Table of density, bulk modulus, shear modulus and density of states near the Fermi level: crystals that contain tellurium

Each row below is one of 6 crystals that contain tellurium, with its density, bulk modulus, shear modulus and density of states near the Fermi level as calculated by SIESTA 5.4.2 using LDA.

| crystal | structure | density (g/cm³) | bulk modulus (GPa) | shear modulus (GPa) | DOS within 0.2 eV of the Fermi level (states/eV per atom) |
|---|---|---|---|---|---|
| HgTe | rock salt | 10.64 | 84.7 | 24.13 | 0.5 |
| ReTeS | P6_3mc | 9.80 | 70.2 | 37.62 | 0.7 |
| PtMoTe4 | P-6m2 | 9.06 | 50.7 | 29.68 | 0.4 |
| ZnTe | rock salt | 7.10 | 69.7 | 27.13 | 0.5 |
| InTe | NiAs type | 6.88 | 50.1 | 24.95 | 0.3 |
| SnTeSe | P3m1 | 6.71 | 63.4 | 13.03 | 0.5 |

On the whole, bulk modulus and density of states near the Fermi level rise together here: a higher bulk modulus usually comes with a higher density of states near the Fermi level. The trend does not hold for HgTe and ReTeS. HgTe has a higher bulk modulus than ReTeS (84.7 GPa and 70.2 GPa). Its density of states near the Fermi level of 0.5 states/eV per atom is still lower than the 0.7 states/eV per atom of ReTeS. For ReTeS and ZnTe the bulk modulus is almost the same (70.2 GPa versus 69.7 GPa), yet the density of states near the Fermi level of ReTeS is 0.7 states/eV per atom and that of ZnTe is 0.5 states/eV per atom. The highest density of states near the Fermi level in this set belongs to ReTeS (0.7 states/eV per atom). The lowest belongs to InTe (0.3 states/eV per atom).

Keep in mind that LDA tends to underestimate volumes a little, which makes densities come out slightly high.